# Maximum atomic spin moments for a set of crystals that contain oxygen

The maximum atomic spin moments in the following table were computed in VASP 6.6.1 with SCAN, for 12 crystals that contain oxygen. The crystal structures were relaxed beforehand with a different method, PBEsol. The mean atomic mass needs no calculation of this kind, since it follows from the formula of each crystal.

| crystal | structure | mean atomic mass (u) | max. spin moment of an atom (μB) |
|---|---|---|---|
| TaVO4 | I4_1md | 49.31 | 1.801 |
| Sr2TiRuO6 | I4/m | 42.02 | 0.000 |
| Ba2Sr2RhIrO8 | Amm2 | 62.36 | 0.867 |
| V2TeO2 | I4_1md | 52.30 | 1.691 |
| MnZnO2 | Cm | 38.08 | 4.320 |
| V3WO8 | P2/m | 38.72 | 1.406 |
| Mn2WSiO7 | Cm | 39.44 | 4.480 |
| HfVO4 | Pmn2_1 | 48.90 | 1.047 |
| Sr2NiWO6 | Fm-3m | 51.38 | 1.687 |
| FeO | rock salt | 35.92 | 3.678 |
| GdV2PbO5 | P4/mmm | 60.70 | 6.843 |
| Ti2NbVO8 | Immm | 30.63 | 1.669 |

In this table, the maximum atomic spin moment and the mean atomic mass are not related in any clear way.